The numbers below are calculated, not measured: elastic constant C33 and bulk modulus for 8 crystals of four elements, obtained with MACE-MPA-0+D3(BJ) in MACE.

| crystal | C33 (GPa) | bulk modulus (GPa) |
|---|---|---|
| Li2HgSiTe4 (I-42m) | 36.92 | 30.0 |
| GaInTeSe (P-6m2) | 48.08 | 28.1 |
| Ga4In3Sb4As3 (R3m) | 99.94 | 52.5 |
| Al2GaIn4P7 (R3m) | 149.61 | 81.6 |
| AlAgPt3O8 (R3m) | 214.66 | 149.9 |
| Ba2SrTi3O9 (P3m1) | 253.15 | 126.7 |
| Ca2TiSnO6 (P4/mmm) | 329.34 | 177.6 |
| ZrHfGe2O8 (I-4m2) | 426.61 | 204.0 |

The bulk modulus ranges from 28.1 GPa for GaInTeSe up to 204.0 GPa for ZrHfGe2O8. On the whole, elastic constant C33 and bulk modulus rise together here. Where the elastic constant C33 is higher, the bulk modulus is usually higher as well. Compare GaInTeSe with Li2HgSiTe4. Although GaInTeSe has the higher elastic constant C33, 48.08 GPa against 36.92 GPa, its bulk modulus of 28.1 GPa is lower than that of Li2HgSiTe4, 30.0 GPa.